Using VASP with PBEsol, we calculated the density, Grüneisen parameter, linear thermal expansion coefficient at 300 K and transverse speed of sound of 6 crystals of space group R-3m. The table summarises these values.

```
crystal	density (g/cm³)	Grüneisen parameter at 300 K	linear thermal expansion at 300 K (×10⁻⁶/K)	transverse speed of sound (km/s)
LiBiSe2	6.6	1.74	23.96	1.94
Ba2PCl	4.2	1.52	19.83	2.03
KScO2	3.6	1.59	12.64	4.35
P	3.4	0.91	11.98	4.43
Zr2AlB6	5.2	1.51	6.18	6.07
ZrTa2B6	10.2	1.63	5.33	4.72
```

- Crystals with a larger Grüneisen parameter mostly have a higher density as well, although this is a tendency rather than a strict rule.
- Compare KScO2 with Zr2AlB6. Although the Grüneisen parameter of KScO2 (1.59) is larger than that of Zr2AlB6 (1.51), the density of KScO2 (3.6 g/cm³) is lower than that of Zr2AlB6 (5.2 g/cm³).
- The density ranges from 3.4 g/cm³ for P up to 10.2 g/cm³ for ZrTa2B6.